In the table below, 10 crystals of space group R3m are listed together with their elastic constant C13, elastic constant C33 and minimum optical phonon frequency, which were calculated with PBEsol using VASP. The mean atomic mass in the table is not a result of the calculations but follows from the formula.

```
crystal      C13 (GPa)  mean atomic mass (u)  C33 (GPa)  min. optical phonon at Γ (cm⁻¹)
ZnSiN2            95.6                    30     369.56                              163
ZnGeN2            83.8                    42     317.88                              120
Zn3CdO4           97.4                    47     227.82                               40
AlGaHgO4         129.3                    52     272.00                               28
TiMoN            173.9                    53     435.76                              202
ZnSnN2            76.3                    53     241.95                               91
Al2Ga2Sb3As       29.4                    79     109.98                               38
GaInBiAs          27.9                   117      86.87                               34
GaHgSbSe          31.3                   118     100.43                               29
GaHgSbTe          29.1                   130      91.34                               27
```

The elastic constant C33 ranges from 86.87 GPa for GaInBiAs to 435.76 GPa for TiMoN. A higher elastic constant C33 tends to go with a higher elastic constant C13 in this table. This does not hold for ZnSiN2 and AlGaHgO4. The elastic constant C33 of ZnSiN2 is higher (369.56 GPa against 272.00 GPa), but its elastic constant C13 is lower (95.6 GPa against 129.3 GPa). Another deviation is observed for ZnGeN2 relative to Zn3CdO4. The elastic constant C33 of ZnGeN2 is higher (317.88 GPa versus 227.82 GPa), whereas the elastic constant C13 of ZnGeN2, at 83.8 GPa, is lower than that of Zn3CdO4, at 97.4 GPa. Along ZnSiN2 369.56 GPa, ZnGeN2 317.88 GPa, ZnSnN2 241.95 GPa, where only one element moves down its group, each step is accompanied by a fall in the elastic constant C33.